### Calculated formation energy and band gap of crystals of space group Ama2 that contain nitrogen

We calculated the formation energy and band gap of 6 crystals of space group Ama2 that contain nitrogen with PBE in Quantum ESPRESSO 7.5. The results are collected in the table below. Unlike the other columns, the mean atomic mass is fixed by the formula and needs no calculation.

```
crystal,formation energy (eV/atom),band gap (eV),mean atomic mass (u)
Al2GaBN4,-0.9281,3.00,23.82
Al2GaInN4,-0.7479,1.88,36.82
AlGaIn2N4,-0.3614,0.76,47.80
Ta3CN2,-0.9020,0.00,97.15
HfNbN2,-1.3987,0.00,74.85
TaNbN2,-1.1643,0.00,75.47
```

The table shows a tendency for the band gap to decrease as the mean atomic mass increases. Some crystals do not fit this tendency. If we take the 3 crystals that contain gallium, their average band gap is 1.88 eV. The remaining crystals average 0.00 eV. When comparing with measurements, expect band gaps from PBE to be smaller as a rule.